The table lists 10 crystals that contain barium together with their formation energy and volume per atom, as calculated with MACE-MPA-0 in MACE.

| crystal | structure | formation energy (eV/atom) | volume per atom (Å³) |
|---|---|---|---|
| Ba2Ga2HgO6 | R-3m | -1.85 | 17.986 |
| BaFe2AsP | I4mm | -0.67 | 18.766 |
| BaMnPbAs | Imm2 | -0.31 | 29.203 |
| Ba3CaZn2N4 | Amm2 | -0.48 | 21.575 |
| BaSrO2 | P4/mmm | -2.68 | 19.832 |
| Ba2NbBiO6 | Pmm2 | -2.51 | 18.229 |
| Ba4Zn3CdSe4O4 | Pm | -1.67 | 23.745 |
| BaP2C | R-3m | -0.03 | 33.340 |
| Ba2LuSbO6 | Fm-3m | -2.87 | 14.930 |
| BaMn2As2 | I4/mmm | -0.59 | 20.475 |

At the top end of the volume per atom column is BaP2C (33.340 Å³), and at the bottom end is Ba2LuSbO6 (14.930 Å³). As a rough rule here, the higher the formation energy, the larger the volume per atom.

A case that breaks the pattern is Ba2Ga2HgO6 next to BaSrO2. Its formation energy is higher, -1.85 eV/atom compared with -2.68 eV/atom, and still its volume per atom is smaller, 17.986 Å³ compared with 19.832 Å³. If we take only the 5 crystals that contain oxygen, their mean volume per atom is 18.944 Å³, while the rest of the table averages 24.672 Å³.